**Films with (110) faces: density of states near the Fermi level and work function**

In GPAW, with MS2, the density of states near the Fermi level and work function were calculated for 6 films with (110) faces, and the table reports the results. The crystal structures had been relaxed with LDA before these calculations.

```json
[
  {"crystal": "SrMgScCd(110)", "crystal structure": "–", "film": "8 Å, Sr at the surface", "DOS within 0.2 eV of the Fermi level (states/eV per atom)": 1.10, "work function (eV)": 3.20},
  {"crystal": "HfC(110)", "crystal structure": "rock salt", "film": "9.7 Å", "DOS within 0.2 eV of the Fermi level (states/eV per atom)": 0.29, "work function (eV)": 3.49},
  {"crystal": "TaNbWC3(110)", "crystal structure": "I4mm", "film": "6.6 Å", "DOS within 0.2 eV of the Fermi level (states/eV per atom)": 0.46, "work function (eV)": 3.74},
  {"crystal": "Hf2Ta3(110)", "crystal structure": "C2/m", "film": "8.8 Å", "DOS within 0.2 eV of the Fermi level (states/eV per atom)": 1.31, "work function (eV)": 4.09},
  {"crystal": "NbAlRu2(110)", "crystal structure": "P4/mmm", "film": "4.3 Å", "DOS within 0.2 eV of the Fermi level (states/eV per atom)": 0.85, "work function (eV)": 4.62},
  {"crystal": "NbAs2(110)", "crystal structure": "C2/m", "film": "9.3 Å", "DOS within 0.2 eV of the Fermi level (states/eV per atom)": 0.40, "work function (eV)": 4.91}
]
```

Of all entries, Hf2Ta3(110) shows the highest density of states near the Fermi level and HfC(110) the lowest, with 1.31 states/eV per atom and 0.29 states/eV per atom respectively. In this table, the density of states near the Fermi level and the work function show no clear relation.